### Point defects in crystals that contain phosphorus: distance to the site's neighbours and change in volume per atom

This table collects calculated distance to the site's neighbours and change in volume per atom for 13 point defects in crystals that contain phosphorus, obtained with MACE-MPA-0+D3(BJ) as implemented in MACE.

\begin{tabular}{lrrrr}
\hline
crystal & crystal structure & defect & mean distance to neighbours (Å) & change in volume (\%) \\
\hline
BaSr2P2O8 & R-3m & Pb-doped, cell of 26 atoms & 2.75 & 1.1 \\
Sn2AsPCl2 & Pm & 25\% S & 2.55 & -1.3 \\
AlIn5P6 & Pm & Cd-doped, cell of 24 atoms & 2.55 & -0.3 \\
InP & zinc blende & Cd-doped, cell of 32 atoms & 2.58 & -0.2 \\
Ga3In2As4P & R3m & Si-doped, cell of 30 atoms & 2.41 & -0.7 \\
GaInAsP & I2\_12\_12\_1 & 25\% Cd & 2.59 & -0.3 \\
Al3AsPN & P3m1 & 11.1\% Ge & 2.45 & -0.3 \\
AlGaInP3 & P3m1 & Sn-doped, cell of 24 atoms & 2.52 & -0.4 \\
AlGa5As4P2 & Pm & 25\% Ge & 2.43 & 0.3 \\
Al6As3P2N & P31m & Sn-doped, cell of 36 atoms & 2.21 & 1.5 \\
Al3Ga2P5 & Cm & 16.7\% Zn & 2.36 & 0.4 \\
Nb2AsP & Pc & Hf-doped, cell of 32 atoms & 2.58 & 0.7 \\
GeP & C2/m & Al-doped, cell of 36 atoms & 2.43 & 0.3 \\
\hline
\end{tabular}

Of all entries, Sn-doped Al6As3P2N has the largest change in volume per atom (1.5 %) and Sn2AsPCl2 with 25% S the smallest (−1.3 %). No clear connection between distance to the site's neighbours and change in volume per atom appears in these data. Split by whether they contain indium, the crystals give mean values of change in volume per atom of −0.4 % for the 5 that do and 0.3 % for those that do not.